**Debye temperature and density for a set of crystals of space group Pm-3m that contain selenium**

Calculations with PET-OMAD-S in UPET were performed for 12 crystals of space group Pm-3m that contain selenium, and the resulting Debye temperature and density are collected in the table below.

\begin{tabular}{lrr}
\hline
crystal & elastic Debye temperature (K) & density (g/cm³) \\
\hline
CdPb3Se4 & 189.5 & 8.1 \\
Ge3PbSe4 & 242.8 & 6.5 \\
La4PSe3 & 206.5 & 6.3 \\
La4P3Se & 216.8 & 5.6 \\
Sr3PbSe4 & 228.9 & 5.5 \\
Ba4Se3S & 211.5 & 4.9 \\
Sr3MgSe4 & 272.2 & 4.5 \\
SrCa3Se4 & 305.0 & 4.1 \\
Mg4Se3S & 412.6 & 3.9 \\
Ca4SeO3 & 521.0 & 3.5 \\
Na8Se3O & 263.5 & 2.7 \\
Li8SeS3 & 500.9 & 2.0 \\
\hline
\end{tabular}

A higher density tends to go with a lower Debye temperature in this table. Ge3PbSe4 and Ba4Se3S run against this tendency. Although Ge3PbSe4 has the higher density (6.5 g/cm³, compared with 4.9 g/cm³ for Ba4Se3S), its Debye temperature of 242.8 K is higher than the 211.5 K of Ba4Se3S.

The tendency is also not followed by SrCa3Se4 and Na8Se3O. For SrCa3Se4, the density (4.1 g/cm³) is higher than for Na8Se3O (2.7 g/cm³), but the Debye temperature (305.0 K) is higher than for Na8Se3O (263.5 K). In this set, the Debye temperature is highest for Ca4SeO3 and lowest for CdPb3Se4, with values of 521.0 K and 189.5 K. The mean Debye temperature is 375.0 K among the 3 crystals that contain sulfur and 271.8 K among those that do not.